## Calculated band gap and effective hole mass for crystals that contain carbon

Below are 6 crystals that contain carbon. For each, the band gap and effective hole mass are given. The values come from TM calculations in VASP 6.6.1.

| crystal | structure | band gap (eV) | hole mass (mₑ) |
|---|---|---|---|
| LiGaC | half-Heusler | 0.86 | 0.3 |
| LiAlC | half-Heusler | 0.74 | 0.4 |
| Al4SeC2S | I-4 | 1.46 | 0.5 |
| InSiCN | P3m1 | 1.58 | 0.5 |
| TiSi2C3 | P3m1 | 1.22 | 0.8 |
| MgCN2 | R-3m | 3.79 | 1.2 |

In most cases a larger effective hole mass goes with a larger band gap. This is a tendency, not a law. Compare TiSi2C3 and InSiCN. The effective hole mass of TiSi2C3 is larger: 0.8 mₑ against 0.5 mₑ. But its band gap is smaller: 1.22 eV against 1.58 eV.